Net spin moment per atom and work function of sheets that contain phosphorus

The table below lists the net spin moment per atom and work function of 6 sheets that contain phosphorus. All values were calculated with PBE in GPAW. The crystal structures used here had been relaxed beforehand with PBEsol.

| crystal | net moment per atom (μB) | work function (eV) |
|---|---|---|
| TiPO3 | 0.18 | 4.46 |
| MnPSe3 | 0.90 | 4.64 |
| Mn2P2Se5S | 0.90 | 4.66 |
| RuPO3 | 0.14 | 5.21 |
| CdFePBr | 0.76 | 5.30 |
| VSbP2Cl2 | 0.25 | 5.61 |

I looked for a link between net spin moment per atom and work function but found none that was clear in these data.